## Calculated maximum zone-centre phonon frequency without LO shift, Debye temperature and estimated Vickers hardness of crystals of space group Imm2 that contain arsenic

The table below lists the maximum zone-centre phonon frequency without LO shift, Debye temperature and estimated Vickers hardness of 8 crystals of space group Imm2 that contain arsenic, all calculated with PET-OMAD-S in UPET 0.3.1.

\begin{tabular}{lrrr}
\hline
crystal & max. phonon at Γ, no LO shift (cm⁻¹) & elastic Debye temperature (K) & estimated Vickers hardness (GPa) \\
\hline
Al3AsPN & 501 & 493.96 & 7.2 \\
Al3As2P & 413 & 399.30 & 5.7 \\
In2B3As5 & 587 & 371.75 & 7.6 \\
GaIn2AsN2 & 507 & 321.00 & 6.0 \\
Ga3In2As3N2 & 483 & 320.39 & 6.0 \\
Al3Ga2Sb4As & 337 & 271.00 & 4.3 \\
In3AsP2 & 324 & 269.11 & 4.4 \\
GaIn2Sb2As & 213 & 207.83 & 3.2 \\
\hline
\end{tabular}

- In2B3As5 stands out with the highest maximum zone-centre phonon frequency without LO shift in the table (587 cm⁻¹), while the lowest maximum zone-centre phonon frequency without LO shift belongs to GaIn2Sb2As (213 cm⁻¹).
- A higher estimated Vickers hardness and a higher maximum zone-centre phonon frequency without LO shift tend to go together in these crystals, even if not every crystal fits the pattern.
- Look at Al3AsPN and GaIn2AsN2 to see that the rule is not strict: Al3AsPN has a higher estimated Vickers hardness (7.2 GPa against 6.0 GPa), but a lower maximum zone-centre phonon frequency without LO shift (501 cm⁻¹ against 507 cm⁻¹).
- Averaged over the 3 crystals that contain nitrogen, the maximum zone-centre phonon frequency without LO shift is 497 cm⁻¹. For the remaining crystals the average is 375 cm⁻¹.